The following 12 crystals that contain indium are listed with their density, formation energy and mean nearest-neighbour distance, as calculated with PBEsol in the program VASP. The mean atomic mass requires no calculation beyond the formula, so it is not a computed result.

```
crystal      structure  mean atomic mass (u)  density (g/cm³)  formation energy (eV/atom)  mean nearest-neighbour distance (Å)
ScInBN3          P-3m1                 35.43             4.72                     −0.1896                                1.748
GaIn2AsN4          I-4                 53.79             6.23                      0.1379                                2.039
Ca2InSbO6       P4/mmm                 41.27             5.16                     −2.0571                                2.120
YSc4InN6          P4mm                 38.97             5.39                     −1.6417                                2.216
Al2InBP4          P3m1                 37.94             3.26                     −0.1796                                2.249
Al2Ga3InP6        P3m1                 46.98             3.70                     −0.4070                                2.369
Al2In2BAs5         R3m                 66.90             4.81                     −0.0657                                2.384
Y3InN4           Pm-3m                 54.70             6.50                     −1.3543                                2.409
In3Ni6CuAu2       Pmm2                 96.18            10.20                      0.0093                                2.489
AlIn3Bi2P2          P1                106.42             5.99                     −0.0292                                2.580
Zn3InSe3S       P4/mmm                 72.49             6.27                     −0.4364                                2.650
LaIn6           P4/nbm                118.26             7.43                     −0.2702                                2.925
```

As a rule, the crystals with the higher density are also those whose mean atomic mass is higher. One counterexample is Y3InN4, whose density of 6.50 g/cm³ is higher than that of AlIn3Bi2P2 (5.99 g/cm³), although its mean atomic mass, 54.70 u, is lower than the 106.42 u of AlIn3Bi2P2. Density equals the mean atomic mass divided by the volume per atom. For AlIn3Bi2P2 the volume per atom is 29.5 Å³, against 14.0 Å³ for Y3InN4, and this explains why AlIn3Bi2P2 is the less dense crystal despite its heavier atoms. Among these crystals, the density is highest for In3Ni6CuAu2 and lowest for Al2InBP4, at 10.20 g/cm³ and 3.26 g/cm³ respectively.